### Results for crystals of four elements: minimum direct gap and effective hole mass

Calculations with LDA in PySCF gave the minimum direct gap and effective hole mass of the 10 crystals of four elements listed here. Structural relaxation had been done earlier with PBE+D3(BJ), and those structures were used as input.

| crystal | minimum direct gap (eV) | hole mass (mₑ) |
|---|---|---|
| WMo3TeS7 (P3m1) | 1.21 | 1.028 |
| Cu2WSe2S2 (P2) | 1.45 | 0.771 |
| CdPbTeSe (R3m) | 0.92 | 0.727 |
| W2MoSe3S3 (Cm) | 1.25 | 0.723 |
| WMoSe2S2 (P3m1) | 1.44 | 0.712 |
| W2Mo2SeS7 (Pm) | 1.45 | 0.681 |
| HgPbTeSe (R3m) | 0.84 | 0.544 |
| In3SbSe4S2 (Cm) | 0.57 | 0.500 |
| Al2B2PN3 (P-6m2) | 0.80 | 0.250 |
| BiSbTe2S (R3m) | 0.47 | 0.186 |

A larger effective hole mass generally went together with a larger minimum direct gap. WMo3TeS7 and W2Mo2SeS7 did not follow this tendency. WMo3TeS7 had the larger effective hole mass of the two (1.028 mₑ against 0.681 mₑ), but its minimum direct gap of 1.21 eV was smaller than the 1.45 eV of W2Mo2SeS7. Of all entries, the effective hole mass of WMo3TeS7 was largest (1.028 mₑ), and that of BiSbTe2S was smallest (0.186 mₑ). The 5 crystals that contain tungsten had a mean effective hole mass of 0.783 mₑ, the others one of 0.441 mₑ.